The table lists the minimum direct gap, mean nearest-neighbour distance and surface energy of 8 films with (001) faces. We calculate all values with PBEsol in the unnamed plane-wave code.

```
crystal	crystal structure	film	minimum direct gap (eV)	mean nearest-neighbour distance (Å)	surface energy (J/m²)
Ag2CO3(001)	P2_1/m	4.9 Å	1.964	1.55	0.398
PtI2(001)	P2_1/c	13.6 Å	0.714	2.60	0.464
CuPbAsO4(001)	P-1	15.0 Å	1.731	1.83	0.675
Ga2O3(001)	C2/m	5.6 Å	1.440	1.83	0.867
TiO2(001)	I4_1/amd	14.3 Å	1.787	1.93	1.192
SrHfO3(001)	Pnma	5.7 Å	3.263	2.07	1.225
NbGaO4(001)	P2/c	12.4 Å	2.650	1.90	1.336
HfTiO4(001)	C2/m	21.6 Å	2.865	1.93	1.471
```

A higher surface energy mostly goes with a larger minimum direct gap in this set. One exception is Ga2O3(001): its surface energy is higher than that of Ag2CO3(001) (0.867 J/m² against 0.398 J/m²), yet its minimum direct gap is smaller (1.440 eV against 1.964 eV). SrHfO3(001) has the largest minimum direct gap in the table (3.263 eV), and PtI2(001) has the smallest minimum direct gap (0.714 eV).